We calculated the volumes per atom of 13 crystals of space group I4/mmm. The method was PBE, and the program was VASP. The results fill the table below. Unlike the other values, the mean atomic mass is fixed by the formula alone.

```
crystal,volume per atom (Å³),mean atomic mass (u)
Si2Bi2Te,29.97,120
CdHg2Te3,28.93,149
Cd4SbO,28.39,98
CsIr2,26.83,172
CaIr2S4,23.11,79
Cd3W,19.63,130
Mo2Sn,17.32,104
LuRu2Si2,16.39,87
CuPd2F,15.52,74
Co2Te,14.63,82
TaNi3,12.39,89
RuC4,11.77,30
SrTi2O4,11.57,35
```

The volume per atom ranges from 11.57 Å³ for SrTi2O4 up to 29.97 Å³ for Si2Bi2Te. Crystals with a higher mean atomic mass mostly have a larger volume per atom as well. The rule is not strict, though. The tendency does not hold for CsIr2 and Si2Bi2Te. With 172 u against 120 u, CsIr2 has the higher mean atomic mass, but with 26.83 Å³ against 29.97 Å³, its volume per atom is smaller. Split the table in two. The 3 crystals that contain cadmium average 25.65 Å³ in volume per atom, the rest 17.95 Å³.

With PBE, crystals usually end up slightly larger than in measurements. So the densities are slightly too low.